Here we look at 9 point defects in crystals that contain oxygen. Their change in volume per atom and gap between filled and empty levels were calculated with HSE06 in VASP 6.6.1 and are given in the table.

| crystal | crystal structure | defect | change in volume (%) | gap between filled and empty levels (eV) |
|---|---|---|---|---|
| GeO2 | rutile | 25% Pb | 12.06 | 2.5 |
| Si2N2O | Cmc2_1 | 25% Sb | 5.30 | 1.3 |
| BaTiO3 | R3m | 25% Si | 5.09 | 4.6 |
| AlAgO2 | P6_3/mmc | In-doped, cell of 32 atoms | 4.21 | 2.7 |
| YVO4 | I4_1/amd | 25% Ta | 2.60 | 4.8 |
| Li3NbO4 | I-43m | N-doped, cell of 32 atoms | 0.90 | 2.2 |
| TiO2 | P4_2/mnm | Pt-doped, cell of 24 atoms | 0.73 | 2.6 |
| SrSiO3 | cubic perovskite | Ca-doped, cell of 40 atoms | -0.83 | 4.9 |
| Ta2O5 | Pmmn | 25% Cr | -3.60 | 2.1 |

Ca-doped SrSiO3 has the largest gap between filled and empty levels here, 4.9 eV, while Si2N2O with 25% Sb has the smallest gap between filled and empty levels, 1.3 eV. Sorting by gap between filled and empty levels leaves the change in volume per atom without a clear pattern.